Using VASP 6.6.1 with PBE+U, I calculated the formation energy and volume per atom of 8 crystals that contain cobalt, as listed below. Unlike the other columns, the mean atomic mass came from the formula alone.

```
crystal,structure,formation energy (eV/atom),volume per atom (Å³),mean atomic mass (u)
Ba2Mg2CoF10,C2/m,-3.70,13.91,38.15
MgCoO2,P2_1/m,-2.15,9.72,28.81
NaCoPtF6,P4_2nm,-2.10,13.43,43.44
BaMn2CoO6,C2/m,-2.03,11.77,40.21
FeCoC2O6,P-1,-1.74,9.92,23.48
CrCo4SnO8,Imm2,-1.57,11.24,38.17
Co2IrMoO8,C2/m,-1.44,12.66,44.50
LiCo2AgO4,P6_3/mmc,-1.30,10.58,37.08
```

There was a general tendency for a higher mean atomic mass to go with a larger volume per atom. This did not hold for BaMn2CoO6 compared with Ba2Mg2CoF10. With a higher mean atomic mass of 40.21 u against 38.15 u, BaMn2CoO6 still had a smaller volume per atom, 11.77 Å³ against 13.91 Å³. The smallest volume per atom belonged to MgCoO2 (9.72 Å³) and the largest volume per atom to Ba2Mg2CoF10 (13.91 Å³).